Table of Fermi velocity and degree of spin polarisation near the Fermi level for crystals that contain gold

Calculations with LDA in SIESTA gave Fermi velocity and degree of spin polarisation near the Fermi level for 10 crystals that contain gold, as tabulated below. Structural relaxation was done separately, with PBE, before these runs.

```
crystal            mean Fermi velocity (×10⁵ m/s)  degree of spin polarisation (%)
MnCo2Au (Pmm2)                              2.268                            64.06
MnNi2Au (Pmm2)                              2.296                            46.69
MnFe2Au (Pmm2)                              2.570                            43.88
CoAgAu2 (Pmm2)                              2.573                            72.70
MnAuIr2 (Pmm2)                              2.658                             1.34
Ni2AgAu (C2/m)                              2.688                            61.43
Co2Au (I4/mmm)                              3.257                            65.47
FeAu3 (C2/m)                                3.533                            66.17
Mn2Au (I4/mmm)                              3.646                             4.24
MnAlAu2 (Heusler)                           7.825                            26.23
```

Knowing Fermi velocity gives no clear indication of degree of spin polarisation near the Fermi level for these crystals. CoAgAu2 has the highest degree of spin polarisation near the Fermi level, 72.70 %, and MnAuIr2 the lowest, 1.34 %. Of the crystals, 6 contain manganese. Their degree of spin polarisation near the Fermi level averages 31.07 %, against 66.44 % for the remainder. The Fermi velocity of MnFe2Au is 2.570 ×10⁵ m/s, close to 2.573 ×10⁵ m/s for CoAgAu2. Their degree of spin polarisation near the Fermi level values, 43.88 % and 72.70 %, are clearly apart.